**Table of band gaps for crystals that contain nitrogen**

In this experiment 20 crystals that contain nitrogen were calculated with PBE0@PBE in GPAW, and their band gaps are set out below. No relaxation was performed at this stage. The structures had already been relaxed with PBEsol. Unlike the other quantities, the mean atomic mass requires no calculation beyond the formula.

```json
[
  {"crystal": "LiMgN", "structure": "half-Heusler", "mean atomic mass (u)": 15, "band gap (eV)": 4.2},
  {"crystal": "Si2CN4", "structure": "Aea2", "mean atomic mass (u)": 18, "band gap (eV)": 6.5},
  {"crystal": "Al5BN6", "structure": "R3", "mean atomic mass (u)": 19, "band gap (eV)": 6.4},
  {"crystal": "Al2GaN3", "structure": "I4/mmm", "mean atomic mass (u)": 28, "band gap (eV)": 4.6},
  {"crystal": "Si3Ge3N8", "structure": "P-6", "mean atomic mass (u)": 30, "band gap (eV)": 5.5},
  {"crystal": "GaAlN2", "structure": "P4/mmm", "mean atomic mass (u)": 31, "band gap (eV)": 3.1},
  {"crystal": "Y2Al3GaN6", "structure": "Cm", "mean atomic mass (u)": 34, "band gap (eV)": 4.1},
  {"crystal": "Al2InN3", "structure": "I-4m2", "mean atomic mass (u)": 35, "band gap (eV)": 3.6},
  {"crystal": "Y2AlN3", "structure": "R3", "mean atomic mass (u)": 41, "band gap (eV)": 4.3},
  {"crystal": "GaN", "structure": "NiAs type", "mean atomic mass (u)": 42, "band gap (eV)": 3.2},
  {"crystal": "Zr3Ge3N8", "structure": "R3", "mean atomic mass (u)": 43, "band gap (eV)": 4.1},
  {"crystal": "Ga5InN6", "structure": "Cm", "mean atomic mass (u)": 46, "band gap (eV)": 3.1},
  {"crystal": "Zn2GeSnN4", "structure": "Pc", "mean atomic mass (u)": 47, "band gap (eV)": 2.7},
  {"crystal": "Sr3AlN3", "structure": "P6_3/m", "mean atomic mass (u)": 47, "band gap (eV)": 2.1},
  {"crystal": "CsCSN", "structure": "Pnma", "mean atomic mass (u)": 48, "band gap (eV)": 6.2},
  {"crystal": "TaNb5N10", "structure": "Cm", "mean atomic mass (u)": 49, "band gap (eV)": 2.7},
  {"crystal": "Hf2SiGe3N8", "structure": "Cm", "mean atomic mass (u)": 51, "band gap (eV)": 3.0},
  {"crystal": "ZnSnN2", "structure": "Pna2_1", "mean atomic mass (u)": 53, "band gap (eV)": 2.0},
  {"crystal": "Hf3Si2GeN8", "structure": "Pm", "mean atomic mass (u)": 55, "band gap (eV)": 4.0},
  {"crystal": "AlGaIn6N8", "structure": "Pm", "mean atomic mass (u)": 56, "band gap (eV)": 1.7}
]
```

The largest band gap belongs to Si2CN4 (6.5 eV) and the smallest to AlGaIn6N8 (1.7 eV). The band gap and the mean atomic mass broadly run against each other: crystals whose band gap is larger mostly have a lower mean atomic mass.

A departure from this is found for CsCSN and GaAlN2. Although the band gap of CsCSN is larger (6.2 eV versus 3.1 eV), its mean atomic mass is higher (48 u versus 31 u). The same holds for Hf3Si2GeN8 relative to Zn2GeSnN4. Its band gap is larger (4.0 eV against 2.7 eV), while its mean atomic mass is higher (55 u against 47 u).